Crystals with the zinc-blende structure, calculated density and Poisson's ratio

6 crystals with the zinc-blende structure. Columns: density and Poisson's ratio. Values calculated with RPBE+D3, run in GPAW 26.7.0.

| crystal | density (g/cm³) | Poisson's ratio |
|---|---|---|
| GaN | 5.75 | 0.280 |
| AlAs | 3.64 | 0.262 |
| GaP | 3.97 | 0.249 |
| GaAs | 5.08 | 0.245 |
| AlSb | 4.17 | 0.262 |
| GaSb | 5.38 | 0.247 |

The table gives no clear link between density and Poisson's ratio.